### Table of band gaps for crystals of space group Immm that contain oxygen

For 10 crystals of space group Immm that contain oxygen, we calculated the band gaps with LAK, running VASP. Here is what came out. For the geometry, we relied on structures relaxed earlier with PBEsol. Unlike the other columns, the mean atomic mass comes straight from the formula rather than from the calculations.

| crystal | mean atomic mass (u) | band gap (eV) |
|---|---|---|
| MoSn3O8 | 48.34 | 0.00 |
| V3MoO8 | 31.40 | 0.00 |
| V2MoSnO8 | 37.04 | 0.00 |
| NbV3O8 | 31.14 | 0.00 |
| CuPb2O3 | 87.66 | 0.00 |
| K2PdO2 | 43.32 | 1.98 |
| Hf3TiO8 | 59.28 | 3.16 |
| Hf3SiO8 | 57.63 | 3.50 |
| Hf3SnO8 | 65.18 | 3.63 |
| Si3GeO8 | 23.74 | 5.02 |

Put side by side, the mean atomic mass and band gap values show no clear pattern. Splitting the table, we find a mean band gap of 0.00 eV for the 3 crystals that contain vanadium and 2.47 eV for the others.